**Band gaps of crystals that contain nitrogen**

The table contains 10 crystals that contain nitrogen together with their band gaps, which were calculated with r2SCAN+rVV10 in VASP. The crystal structures used here had been relaxed beforehand with PBEsol. Unlike the other columns, the mean atomic mass did not come from the calculations, since it follows from the formula alone.

| crystal | band gap (eV) | mean atomic mass (u) |
|---|---|---|
| Sc3AlN4 (P-6m2) | 1.349 | 27.23 |
| Ti2BrNF2 (Pmmm) | 0.000 | 37.94 |
| Ge2SiN4 (Pm) | 3.176 | 32.77 |
| Ti4Al2CN (P-3m1) | 0.000 | 33.93 |
| Ti2INF2 (Pmmm) | 0.000 | 45.77 |
| AlGaB2N4 (P3m1) | 3.331 | 21.79 |
| B3AsN2 (I-4m2) | 0.992 | 22.56 |
| TiNbCN (R3m) | 0.000 | 41.70 |
| TaNbCN (R3m) | 0.000 | 74.97 |
| ScN (rock salt) | 0.259 | 29.48 |

When the crystals were compared, those with a larger band gap mostly had a lower mean atomic mass. This did not hold for Ge2SiN4 and B3AsN2. The band gap of Ge2SiN4 was larger, 3.176 eV against 0.992 eV, yet its mean atomic mass was higher, 32.77 u against 22.56 u.